## Ionisation energy and minimum direct gap, films with (110) faces

The table below holds ionisation energy and minimum direct gap for 6 films with (110) faces. All values were calculated with PBE+D3(BJ) using VASP.

```
crystal    crystal structure    film  ionisation energy (eV)  minimum direct gap (eV)
AlN(110)           rock salt   5.7 Å                     4.6                      0.8
AlSb(110)        zinc blende  19.5 Å                     4.8                      1.2
GaAs(110)        zinc blende   8.0 Å                     4.9                      1.2
ZnTe(110)        zinc blende  10.9 Å                     5.1                      1.7
ZnS(110)         zinc blende   5.7 Å                     6.0                      2.5
LiCl(110)          rock salt   3.6 Å                     7.0                      5.2
```

Where the minimum direct gap is larger, the ionisation energy is mostly higher too. The largest minimum direct gap belongs to LiCl(110) (5.2 eV) and the smallest to AlN(110) (0.8 eV).